Calculations with AM05 in SIESTA gave the band gaps listed here for 8 crystals of space group P6_3mc. The crystal structures were relaxed beforehand with PBE. The column of mean atomic mass is derived from the formula alone and involves no calculation.

```
crystal  mean atomic mass (u)  band gap (eV)
SiC                      20.0            2.1
K6ZnTe4                  73.7            1.8
Hg2SeS                  128.1            0.0
La7Rh3                  128.1            0.0
Cd2SeS                   84.0            0.7
La7Pd3                  129.2            0.0
Zn2SeS                   60.4            1.5
La7Ni3                  114.8            0.0
```

In Zn2SeS 1.5 eV, Cd2SeS 0.7 eV, Hg2SeS 0.0 eV, only one element changes, down its group, and the band gap drops with every step. Where the mean atomic mass is higher, the band gap is mostly smaller. The tendency does not hold for K6ZnTe4 and Zn2SeS. Although the mean atomic mass of K6ZnTe4, 73.7 u, is higher than that of Zn2SeS, 60.4 u, its band gap of 1.8 eV is larger than the 1.5 eV of Zn2SeS.